# Young's modulus and formation energy across crystals that contain strontium

The values below are calculated with PBE in Quantum ESPRESSO and cover the Young's modulus and formation energy of 7 crystals that contain strontium.

```
crystal            structure  Young's modulus (GPa)  formation energy (eV/atom)
Sr3Ca5                I4/mmm                  18.40                       0.018
SrTe2                   Pa-3                  17.43                      -1.052
SrBr2               fluorite                  26.49                      -2.238
Sr4SeO3                Pm-3m                 103.93                      -2.252
Sr2ZrPbO6             P4/mmm                 180.75                      -2.430
SrZrTiPbO6              Pmm2                 118.18                      -2.779
SrZrO3      cubic perovskite                 225.04                      -3.213
```

- A higher Young's modulus largely goes together with a lower formation energy, though not for every pair of crystals.
- Sr3Ca5 departs from this trend: its Young's modulus is higher than that of SrTe2 (18.40 GPa against 17.43 GPa), yet its formation energy is higher (0.018 eV/atom against -1.052 eV/atom).
- The highest Young's modulus belongs to SrZrO3, with 225.04 GPa. At the other end, the Young's modulus of SrTe2 is lowest, with 17.43 GPa.
- For the 4 crystals that contain oxygen, we find a mean Young's modulus of 156.97 GPa. The remaining crystals average 20.77 GPa.